Tabulated are calculated maximum gap near the Fermi level and maximum shift of a host atom (PBEsol, the unnamed code) for 15 point defects in crystals that contain aluminium.

| crystal | crystal structure | defect | max. gap near the Fermi level (eV) | max. shift of a host atom (Å) |
|---|---|---|---|---|
| AlAgSnTe4 | I-4 | Te vacancy, cell of 34 atoms | 0.360 | 0.80 |
| Al2Ga2SbAs3 | Amm2 | As-on-Sb antisite, cell of 48 atoms | 0.404 | 0.15 |
| Al5As2P3 | I-4m2 | As vacancy, cell of 49 atoms | 0.550 | 0.41 |
| Y3Al2GaIn2N8 | Cm | N vacancy (next to 2 Al, 1 Ga and 3 Y), cell of 31 atoms | 0.600 | 0.35 |
| Al4Ga3AsP6 | R3m | Cu interstitial, cell of 57 atoms | 0.642 | 0.07 |
| AlGa2In3N6 | Cm | Ga-on-In antisite (site 2 of 3), cell of 36 atoms | 0.720 | 0.16 |
| Al6GaBP8 | F-43m | B-on-P antisite (next to 3 Al and 1 Ga), cell of 32 atoms | 0.779 | 0.22 |
| Al4Ga4As3P5 | Cm | H interstitial, cell of 33 atoms | 0.859 | 0.40 |
| Al7AsP6 | Cm | Al vacancy (site 4 of 7), cell of 41 atoms | 1.082 | 0.44 |
| Al2In3P5 | Imm2 | Cu interstitial, cell of 31 atoms | 1.234 | 0.11 |
| ScAlN2 | P3m1 | N vacancy (next to 3 Al and 1 Sc), cell of 35 atoms | 1.441 | 0.12 |
| MgAlGaSe4 | I-4 | Mg interstitial, cell of 36 atoms | 1.834 | 0.24 |
| AlGa2InO6 | Cm | O vacancy (next to 2 Ga and 1 In), cell of 29 atoms | 1.907 | 0.53 |
| AlGa3O6 | Cm | Ga-on-Al antisite, cell of 40 atoms | 2.590 | 0.08 |
| Na7Al3O8 | P-1 | Na vacancy (site 4 of 7), cell of 35 atoms | 2.992 | 0.30 |

Extremes of maximum gap near the Fermi level: the Na vacancy in Na7Al3O8 at 2.992 eV and the Te vacancy in AlAgSnTe4 at 0.360 eV. The maximum shift of a host atom appears unrelated to the maximum gap near the Fermi level within this set. The mean maximum gap near the Fermi level is 2.496 eV for the 3 crystals that contain oxygen and 0.875 eV for all others.